**Crystals that contain germanium: band gaps**

For 12 crystals that contain germanium, band gaps were calculated with G0W0@PBEsol using VASP. The results are given below. All structures were first relaxed with PBEsol and then used as input. The mean atomic mass is not a calculated result. It follows from the chemical formula.

```
crystal       structure  mean atomic mass (u)  band gap (eV)
ZrTi2GeO8          Cmm2                    32            3.2
SiGe              P-6m2                    50            0.6
Na2GeO3          Cmc2_1                    28            5.6
SiGeN2O              Cm                    29            5.8
MgGeO3              R-3                    29            6.3
KNaGeF6           F-43m                    28           10.8
TiNiGe     half-Heusler                    60            0.9
NaTlGeF6          F-43m                    46            8.7
TiSi3Ge4          P-43m                    53            0.5
Si2GeSnO8           P-1                    31            4.7
GeC         zinc blende                    42            2.3
Hf2SiGeO8         P-4m2                    49            5.0
```

KNaGeF6 has the largest band gap, at 10.8 eV. TiSi3Ge4 has the smallest, at 0.5 eV. A higher mean atomic mass mostly goes with a smaller band gap in this table. The tendency does not hold for NaTlGeF6 compared with Na2GeO3. With mean atomic mass values of 46 u and 28 u, their band gaps are 8.7 eV and 5.6 eV, so the band gap of NaTlGeF6 is larger. Likewise, Hf2SiGeO8 has a higher mean atomic mass than ZrTi2GeO8 (49 u against 32 u) and yet a band gap that is larger (5.0 eV against 3.2 eV). Of the crystals listed, 3 contain sodium. Their mean band gap is 8.4 eV, against 3.3 eV for the others.